## Comparing lattice parameter a and density across crystals of the CsCl type that contain iron

Below, the table shows the lattice parameter a and density of 11 crystals of the CsCl type that contain iron, as we calculate them with MACE-MPA-0 in MACE 0.3.16. The formula of each crystal fixes its mean atomic mass, so this column is not a result of the calculations.

| crystal | mean atomic mass (u) | a (Å) | density (g/cm³) |
|---|---|---|---|
| AlFe | 41 | 2.86 | 5.9 |
| TiFe | 52 | 2.96 | 6.7 |
| FeSi | 42 | 2.73 | 6.9 |
| VFe | 53 | 2.87 | 7.5 |
| FeNi | 57 | 2.86 | 8.1 |
| MnFe | 55 | 2.81 | 8.3 |
| FeMo | 76 | 2.99 | 9.4 |
| FePd | 81 | 3.06 | 9.4 |
| FeRh | 79 | 3.02 | 9.6 |
| FeRu | 78 | 2.96 | 10.0 |
| FePt | 125 | 3.07 | 14.4 |

Most crystals follow one pattern here: the larger the lattice parameter a, the higher the mean atomic mass. TiFe does not follow this trend. Its lattice parameter a is larger than that of FeNi (2.96 Å against 2.86 Å), but its mean atomic mass is lower (52 u against 57 u).